Comparing change in volume per atom, maximum gap near the Fermi level and distance to the site's neighbours in indium-doped crystals

Here we look at 9 indium-doped crystals. For each one, the table gives the change in volume per atom, maximum gap near the Fermi level and distance to the site's neighbours, calculated with rVV10 using the unnamed plane-wave code.

| crystal | crystal structure | defect | change in volume (%) | max. gap near the Fermi level (eV) | mean distance to neighbours (Å) |
|---|---|---|---|---|---|
| ZrSeS | Cm | In-doped, cell of 36 atoms | 0.0 | 0.6 | 2.752 |
| SiS2 | CdI2 type | In-doped, cell of 27 atoms | 3.4 | 1.0 | 2.564 |
| GeS2 | P4_2/nmc | In-doped, cell of 54 atoms | 1.1 | 0.7 | 2.486 |
| SiSe2 | Ibam | In-doped, cell of 48 atoms | 0.6 | 1.3 | 2.628 |
| CdSn5S6 | Pm | In-doped, cell of 24 atoms | −1.0 | 0.2 | 2.749 |
| GeBi2Te4 | R-3m | In-doped, cell of 28 atoms | −1.1 | 0.4 | 3.123 |
| BiSbTe3 | R3m | In-doped, cell of 35 atoms | −0.9 | 0.4 | 3.115 |
| Bi4Se3S3 | Pm | In-doped, cell of 40 atoms | 0.3 | 1.0 | 3.107 |
| W3MoSe8 | Imm2 | In-doped, cell of 24 atoms | 3.5 | 0.4 | 2.714 |

Among these crystals, the distance to the site's neighbours is largest for In-doped GeBi2Te4, where it reaches 3.123 Å. It is smallest for In-doped GeS2, at 2.486 Å. Comparing any two crystals in the table, the one with the larger distance to the site's neighbours will usually have the smaller change in volume per atom. This is a general pattern rather than a rule without exceptions. One exception is given by In-doped Bi4Se3S3 and In-doped CdSn5S6, with values of distance to the site's neighbours of 3.107 Å and 2.749 Å and values of change in volume per atom of 0.3 % and −1.0 %. Here the crystal with the larger distance to the site's neighbours, In-doped Bi4Se3S3, has the larger change in volume per atom. Let us look at one more case that does not follow the pattern. For In-doped W3MoSe8 the distance to the site's neighbours is 2.714 Å and for In-doped GeS2 it is 2.486 Å, so In-doped W3MoSe8 has the larger distance to the site's neighbours. Even so, its change in volume per atom of 3.5 % is larger than the value of 1.1 % for In-doped GeS2. If we pick out the 3 crystals that contain bismuth, their mean distance to the site's neighbours comes to 3.115 Å. The others have a mean distance to the site's neighbours of 2.649 Å.